# Calculated width of the top valence band and density for crystals of two elements

In this example, the unnamed code and PBE+D3(BJ) were used to calculate the width of the top valence band and density for 13 crystals of two elements, and the results are collected in the table below.

| crystal | structure | top valence band width (eV) | density (g/cm³) |
|---|---|---|---|
| Cs2O | P-3m1 | 0.6 | 4.56 |
| SnS2 | P6_3mc | 0.9 | 4.47 |
| CdI2 | CdI2 type | 1.2 | 5.72 |
| MgI2 | CdI2 type | 1.3 | 4.59 |
| Bi2Se3 | tetradymite | 1.4 | 7.71 |
| SnS2 | CdI2 type | 1.6 | 4.48 |
| MoS2 | P6_3/mmc | 1.7 | 5.12 |
| GaS | P6_3/mmc | 2.0 | 3.92 |
| ZrS2 | CdI2 type | 2.1 | 3.94 |
| PbS | Cmcm | 2.1 | 7.79 |
| MgS | rock salt | 2.4 | 2.73 |
| AgI | rock salt | 2.6 | 7.11 |
| BaH2 | P-3m1 | 3.0 | 4.74 |

The largest width of the top valence band belongs to BaH2, at 3.0 eV. At the other end sits Cs2O, whose width of the top valence band of 0.6 eV is the smallest in the table. Comparing width of the top valence band and density in this table, no clear relation between the two appears.